Below are 10 films that contain germanium with their work function and surface energy. All values are calculated: PBE, run in the unnamed code.

```
crystal           crystal structure    film  work function (eV)  surface energy (J/m²)
Cu2GeSe3(010)                  Imm2   5.9 Å                4.88                  0.253
PdPtSiGe(010)                P2_1/m   5.4 Å                4.58                  1.192
TiGe(0001)                 P6_3/mmc  12.7 Å                4.52                  1.221
Si2GeC(11-20)                   R3m   6.9 Å                4.47                  0.541
Si2GeSn(110)                 P4/mmm   8.2 Å                4.37                  0.387
WGe(001)                      P2_13  12.5 Å                4.35                  1.694
Ge3C(11-20)                   P-6m2   3.6 Å                4.34                  0.187
SiGe2Pb(100)                 Pmn2_1   6.3 Å                4.15                  0.537
Ga3Ge2(10-11)                  R-3m   5.3 Å                4.03                  0.313
Ti3CoPd2Ge3(010)               Amm2  17.2 Å                3.89                  1.884
```

- The surface energy is highest for Ti3CoPd2Ge3(010), with 1.884 J/m², and lowest for Ge3C(11-20), with 0.187 J/m².
- Sorting by work function gives no clear order in the surface energy.
- For Si2GeSn(110) and WGe(001) the work function is almost equal (4.37 eV, 4.35 eV). Their surface energies differ clearly, 0.387 J/m² and 1.694 J/m².